**Crystals that contain arsenic: computed densities of states near the Fermi level**

The table below covers 11 crystals that contain arsenic. Its columns give the densities of states near the Fermi level. None of these values was measured. They come from PBEsol calculations in FLEUR MaX-R8.1. The mean atomic mass is listed for comparison. It is worked out from the formula alone.

| crystal | structure | DOS within 0.2 eV of the Fermi level (states/eV per atom) | mean atomic mass (u) |
|---|---|---|---|
| Ba3LaAs2 | Immm | 0.8 | 116.79 |
| Ga2InSb2As | P3m1 | 0.1 | 95.45 |
| Ru3As | Pm-3n | 1.7 | 94.53 |
| ZnAgAs | half-Heusler | 0.1 | 82.72 |
| CaRu2As2 | I4/mmm | 0.3 | 78.41 |
| In4AsP3 | R-3m | 0.5 | 78.39 |
| CaCoNiAs2 | I-4m2 | 0.8 | 61.51 |
| CaFe2As2 | I4/mmm | 0.5 | 60.32 |
| AlAs | NiAs type | 0.2 | 50.95 |
| V3Si4As2 | C222 | 0.4 | 46.11 |
| Li6AsP | P4/mmm | 0.4 | 18.44 |

Knowing the density of states near the Fermi level of a crystal in this table does not tell you much about its mean atomic mass.